The band gap, Debye temperature and elastic constant C13 of 8 crystals that contain magnesium follow. They were calculated with VASP 6.6.1, using PBEsol.

| crystal | band gap (eV) | elastic Debye temperature (K) | C13 (GPa) |
|---|---|---|---|
| LuMgNO (P4/mmm) | 0.7 | 579.55 | 88.36 |
| Mg2Cd3Te5 (I-4m2) | 1.3 | 166.07 | 33.93 |
| Mg2TeSe (R3m) | 1.7 | 207.76 | 28.30 |
| MgTi3B8 (P6/mmm) | 0.0 | 1206.07 | 80.31 |
| Mg2SeS (R3m) | 2.6 | 285.19 | 35.86 |
| MgSe (R3m) | 2.5 | 239.76 | 34.78 |
| Li2MgPb (P6_3/mmc) | 0.0 | 250.07 | 0.35 |
| Mg4TiSiO8 (P3m1) | 4.5 | 623.48 | 69.00 |

In this table the elastic constant C13 and the band gap show no clear relation.

PBEsol usually gives band gaps below the measured ones.